Below, 10 crystals that contain lanthanum are listed together with their volume per atom, Young's modulus and longitudinal speed of sound. All values were computed in SevenNet with SevenNet-l3i5.

```json
[
  {"crystal": "LaAs3O9 (C222_1)", "volume per atom (Å³)": 16.2, "Young's modulus (GPa)": 52, "longitudinal speed of sound (km/s)": 4.4},
  {"crystal": "La4B2N2O3 (Cm)", "volume per atom (Å³)": 14.6, "Young's modulus (GPa)": 126, "longitudinal speed of sound (km/s)": 5.3},
  {"crystal": "LaLuAl2O6 (Fm-3m)", "volume per atom (Å³)": 10.5, "Young's modulus (GPa)": 297, "longitudinal speed of sound (km/s)": 7.0},
  {"crystal": "LaTeO (Cmce)", "volume per atom (Å³)": 23.7, "Young's modulus (GPa)": 76, "longitudinal speed of sound (km/s)": 4.0},
  {"crystal": "La2TeSO2 (Aem2)", "volume per atom (Å³)": 22.0, "Young's modulus (GPa)": 75, "longitudinal speed of sound (km/s)": 4.2},
  {"crystal": "La2AlBiO6 (R-3)", "volume per atom (Å³)": 14.1, "Young's modulus (GPa)": 111, "longitudinal speed of sound (km/s)": 4.8},
  {"crystal": "LaInAu2O4 (C2/m)", "volume per atom (Å³)": 17.7, "Young's modulus (GPa)": 60, "longitudinal speed of sound (km/s)": 3.9},
  {"crystal": "LaTaN2F2 (Cmc2_1)", "volume per atom (Å³)": 15.1, "Young's modulus (GPa)": 85, "longitudinal speed of sound (km/s)": 4.1},
  {"crystal": "CsLaBi2O7 (P4/mmm)", "volume per atom (Å³)": 18.1, "Young's modulus (GPa)": 67, "longitudinal speed of sound (km/s)": 3.7},
  {"crystal": "RbLaHf2S6 (P4/mmm)", "volume per atom (Å³)": 24.4, "Young's modulus (GPa)": 91, "longitudinal speed of sound (km/s)": 4.9}
]
```

With 297 GPa, LaLuAl2O6 has the highest Young's modulus of all entries, whereas the Young's modulus of LaAs3O9, 52 GPa, is the lowest. A higher Young's modulus is, for most entries, accompanied by a higher longitudinal speed of sound. The trend does not hold for LaTeO and LaAs3O9. Although the Young's modulus of LaTeO, 76 GPa, is higher than that of LaAs3O9, 52 GPa, the longitudinal speed of sound of LaTeO (4.0 km/s) is lower than that of LaAs3O9 (4.4 km/s).

These calculations say nothing about whether all of the crystals can be made, and some exist only on paper.